We calculated density of states near the Fermi level and net spin moment per atom for 6 single layers. All values come from r2SCAN calculations carried out in the unnamed plane-wave code. The geometries of the crystals come from an earlier relaxation with PBE+D3(BJ).

| crystal | DOS within 0.2 eV of the Fermi level (states/eV per atom) | net moment per atom (μB) |
|---|---|---|
| NbVSnS6 | 0.217 | 0.209 |
| HfVS4 | 0.284 | 0.170 |
| VSnS4 | 0.327 | 0.167 |
| Ta3VSe8 | 0.398 | 0.111 |
| VSe2 | 0.433 | 0.326 |
| ScCuAsCl | 0.472 | 0.182 |

The net spin moment per atom ranges from 0.111 μB for Ta3VSe8 to 0.326 μB for VSe2. Sorting the crystals by density of states near the Fermi level does not bring any clear order into their net spin moments per atom.